The minimum direct gaps reported here for 10 crystals that contain tin are calculated values. I obtained them with vdW-DF-cx, as implemented in SIESTA 5.4.2, and list them in the table. I took the crystal structures from earlier relaxations performed with PBEsol. The mean atomic mass column requires no calculation, as it is determined by the formula of each crystal.

```
crystal       structure  minimum direct gap (eV)  mean atomic mass (u)
ZnSnO3              R32                      1.3                 46.42
SrZr2SnO6        P4/mmm                      2.9                 48.48
Ge3Sn3N8             R3                      0.8                 49.01
SnO2               Pbca                      1.0                 50.24
BaCaSn2O6        P4/mmm                      1.7                 51.08
BaSr2Sn3O9       P4/mmm                      1.6                 54.18
Ba2SrSn3O9       P4/mmm                      1.3                 57.49
Zr2SnPbO6        P4/mmm                      2.0                 60.44
Cs2Sn2Br3Cl3       P4mm                      0.8                 84.93
Cs2SnBr6          Fm-3m                      1.2                 95.99
```

The mean atomic masses and minimum direct gaps in the table do not vary together in any evident manner. I find a mean minimum direct gap of 1.7 eV for the 7 crystals that contain oxygen, and of 0.9 eV for the rest.